# Crystals that contain arsenic: band gaps

Using SIESTA with PBE+D3, the band gaps were calculated for 8 crystals that contain arsenic. The table shows the results. Before these calculations, the structures had been relaxed with another method, r2SCAN. Mean atomic masses come straight from the formula, not from the calculations.

```
crystal,band gap (eV),mean atomic mass (u)
Zn2As2O7 (C2/m),2.2,35.7
Al3GaAsP3 (Cm),1.6,39.8
Al5Ga2InAs2P6 (P1),1.5,45.3
Al3Ga2In3As2P6 (P1),1.2,56.3
AlGaIn2AsP3 (P1),1.0,61.8
In8AsP7 (Cm),0.6,75.6
GaIn3AsP3 (Cm),0.5,72.8
GaAs (Pa-3),0.0,72.3
```

A higher mean atomic mass mostly goes with a smaller band gap in this table. Compare In8AsP7 with GaAs. The mean atomic mass of In8AsP7 is higher (75.6 u against 72.3 u), while its band gap is larger (0.6 eV against 0.0 eV).